**Films with (110) faces that contain sulfur: surface energy, ionisation energy and minimum direct gap**

Below are the surface energy, ionisation energy and minimum direct gap for 17 films with (110) faces that contain sulfur. I computed every value with PBE in the unnamed code.

| crystal | crystal structure | film | surface energy (J/m²) | ionisation energy (eV) | minimum direct gap (eV) |
|---|---|---|---|---|---|
| BaS(110) | rock salt | 13.7 Å | 0.65 | 3.9 | 2.06 |
| Pb2SeS(110) | P4mm | 12.3 Å | 0.15 | 4.5 | 1.21 |
| Pb5Se3S2(110) | C2/m | 4.1 Å | 0.35 | 4.6 | 0.77 |
| ReMoTe2S2(110) | Imm2 | 10.2 Å | 0.41 | 4.6 | 0.33 |
| Pb6Te2SeS3(110) | P2/m | 11.5 Å | 0.29 | 4.7 | 0.53 |
| Pb7SeS6(110) | C2/m | 8.3 Å | 0.31 | 4.7 | 1.23 |
| NaLuSeS(110) | I4_1md | 11.9 Å | 0.60 | 5.0 | 2.20 |
| Li2S(110) | antifluorite | 8.1 Å | 0.50 | 5.4 | 3.60 |
| TiS2(110) | Pca2_1 | 12.7 Å | 0.26 | 5.5 | 0.57 |
| HfPtSe2S2(110) | Imm2 | 5.3 Å | 0.45 | 5.5 | 0.33 |
| TaAgS3(110) | Cmcm | 9.9 Å | 0.74 | 5.6 | 0.52 |
| MgZnCd2S2O2(110) | Amm2 | 8.7 Å | 0.64 | 5.6 | 1.27 |
| SnSeS(110) | Imma | 5.4 Å | 0.24 | 5.7 | 1.01 |
| ZnS(110) | zinc blende | 15.4 Å | 0.42 | 6.1 | 2.23 |
| AgGaS2(110) | I-42d | 4.1 Å | 0.28 | 6.3 | 2.61 |
| BeS(110) | zinc blende | 15.5 Å | 0.62 | 6.5 | 3.36 |
| SnS2(110) | I-42d | 15.2 Å | 0.49 | 6.6 | 1.43 |

I get the lowest surface energy for Pb2SeS(110) (0.15 J/m²) and the highest surface energy for TaAgS3(110) (0.74 J/m²). There is no clear trend linking the surface energy to the minimum direct gap across these rows. Taking only the 4 crystals that contain lead, I get a mean surface energy of 0.27 J/m². The others give 0.48 J/m².